Net spin moments per atom in crystals of space group Amm2

Using CP2K and the PBE method, we computed the net spin moments per atom for 11 crystals of space group Amm2, and the table gathers them in one place. These calculations start from structures that had already been relaxed, using PBEsol rather than the method applied here. The mean atomic mass was not computed in the calculations but derived from the formula.

```json
[
  {"crystal": "MoPbSeO3", "net moment per atom (μB)": 0.0, "mean atomic mass (u)": 72},
  {"crystal": "VWO5", "net moment per atom (μB)": 0.1, "mean atomic mass (u)": 45},
  {"crystal": "RuPbTeO3", "net moment per atom (μB)": 0.2, "mean atomic mass (u)": 81},
  {"crystal": "Co3PtSi4", "net moment per atom (μB)": 0.2, "mean atomic mass (u)": 61},
  {"crystal": "Ti5VO10", "net moment per atom (μB)": 0.3, "mean atomic mass (u)": 28},
  {"crystal": "Mn2Cu4PtSnS8", "net moment per atom (μB)": 0.4, "mean atomic mass (u)": 58},
  {"crystal": "Fe3Pt2Re3", "net moment per atom (μB)": 0.5, "mean atomic mass (u)": 140},
  {"crystal": "KZr2FeO6", "net moment per atom (μB)": 0.5, "mean atomic mass (u)": 37},
  {"crystal": "RbZr2FeO6", "net moment per atom (μB)": 0.5, "mean atomic mass (u)": 42},
  {"crystal": "Li4Mn4As3P", "net moment per atom (μB)": 0.5, "mean atomic mass (u)": 42},
  {"crystal": "MnFeNi5Pt", "net moment per atom (μB)": 1.3, "mean atomic mass (u)": 75}
]
```

There is no evident pattern connecting the net spin moment per atom with the mean atomic mass among these crystals. The 4 crystals that contain iron have a mean net spin moment per atom of 0.7 μB, while the rest average 0.2 μB. One limitation applies throughout: calculations like these do not establish that each crystal can be made, and some are purely hypothetical.